## Formation energy, shear modulus and transverse speed of sound in crystals that contain yttrium

The table lists formation energy, shear modulus and transverse speed of sound for 16 crystals that contain yttrium. All values were calculated with PBEsol in VASP.

```
crystal,formation energy (eV/atom),shear modulus (GPa),transverse speed of sound (km/s)
YPdBi (half-Heusler),-0.975,41.8,2.13
LaYB4C4 (P4/m),-0.473,121.8,4.96
Y2AsPO8 (I-4m2),-2.813,59.7,3.62
Y4MgZnS8 (F-43m),-1.811,26.0,2.71
YAgS2 (P3m1),-1.368,18.9,1.97
Y2O3 (R-3c),-3.651,64.7,3.51
Y3ScGa2N6 (C2/m),-1.231,68.7,3.36
Na2YS2F (Cmmm),-1.970,27.4,3.12
Y6GaInC2 (Fm-3m),-0.555,67.2,3.51
Y2ScAlO6 (P4/mmm),-3.225,112.5,4.68
YRh (CsCl type),-0.803,37.3,2.13
Y3ScP4 (Pm-3m),-1.613,63.2,3.84
YCuAs2 (P4/nmm),-0.874,57.9,2.89
Lu2YB6 (R-3m),-0.698,174.7,4.59
YPtBi (half-Heusler),-1.055,45.6,2.02
YTi3N4 (Pm-3m),-1.708,170.4,5.48
```

There is a tendency here. Crystals with a higher transverse speed of sound mostly show a higher shear modulus too. One exception is Y2AsPO8 compared with Y3ScGa2N6. The transverse speed of sound of Y2AsPO8 is higher (3.62 km/s against 3.36 km/s). Its shear modulus, 59.7 GPa, is still lower than the 68.7 GPa of Y3ScGa2N6. Y4MgZnS8 and YPtBi also break the pattern. Y4MgZnS8 has the higher transverse speed of sound, 2.71 km/s against 2.02 km/s. Yet its shear modulus is lower: 26.0 GPa against 45.6 GPa. A mean shear modulus of 24.1 GPa holds for the 3 crystals that contain sulfur. The remaining crystals average 83.5 GPa. Of all the crystals here, Lu2YB6 has the highest shear modulus. Its value is 174.7 GPa. The lowest shear modulus is that of YAgS2, 18.9 GPa.